Crystals that contain arsenic: band gap and effective electron mass

Below are band gap and effective electron mass of 8 crystals that contain arsenic. None of the values is measured. They were computed in VASP 6.6.1 with rSCAN. Before these calculations, each structure was relaxed with r2SCAN. The formula determines the mean atomic mass. No calculation was involved.

| crystal | band gap (eV) | electron mass (mₑ) | mean atomic mass (u) |
|---|---|---|---|
| Ba3As2S8 (P-3m1) | 1.5 | 0.41 | 62.95 |
| Li6AsPO8 (P23) | 5.3 | 0.67 | 17.22 |
| Li7TaAs4 (C2/c) | 1.9 | 0.70 | 44.10 |
| In2AsP (I-42d) | 0.5 | 0.04 | 83.88 |
| SiGeAs2O (P2_1) | 1.1 | 0.37 | 53.31 |
| Al2GaSb2As (Imm2) | 0.8 | 0.17 | 73.69 |
| Ga2InAs2P (Imm2) | 0.9 | 0.06 | 72.51 |
| Ga5As3P2 (Imm2) | 1.4 | 0.08 | 63.53 |

- Sorting by mean atomic mass roughly reverses the order by effective electron mass. The crystals with a higher mean atomic mass mostly show a smaller effective electron mass.
- The trend fails for Ba3As2S8 and SiGeAs2O. By mean atomic mass, Ba3As2S8 is ahead: 62.95 u against 53.31 u. By effective electron mass, the result is larger for Ba3As2S8: 0.41 mₑ against 0.37 mₑ.
- Compare Ba3As2S8 and Ga5As3P2. Their mean atomic masses are 62.95 u and 63.53 u, nearly equal. Their effective electron masses are 0.41 mₑ and 0.08 mₑ, clearly apart.